**Results for point defects in crystals that contain oxygen: substitution energy and distance to the site's neighbours**

The substitution energy and distance to the site's neighbours of 7 point defects in crystals that contain oxygen were computed in the unnamed code at the r2SCAN level and are listed here.

```
crystal    crystal structure                             defect  substitution energy (eV)  mean distance to neighbours (Å)
KNbO3                   Amm2         Ru-doped, cell of 40 atoms                     7.070                            1.978
MgZnSn2O6                 R3         Sb-doped, cell of 40 atoms                     2.194                            2.043
WMoO4                      –  Nb-doped, sheet, cell of 36 atoms                    −1.359                            2.073
AlGa3O6                   R3         Sn-doped, cell of 40 atoms                     3.495                            2.148
Ca2Ga2O5                Ima2          S-doped, cell of 36 atoms                     4.114                            2.251
Sc3InO                 Pm-3m          S-doped, cell of 35 atoms                     3.012                            2.389
LaN3O6                   R3m         Sr-doped, cell of 50 atoms                     2.935                            2.658
```

No clear link between the substitution energy and the distance to the site's neighbours appears in these data. The highest substitution energy in the table belongs to Ru-doped KNbO3, at 7.070 eV, and the lowest to Nb-doped WMoO4, at −1.359 eV.

Only neutral defects are considered. Atoms are exchanged with the pure elements in the energies given.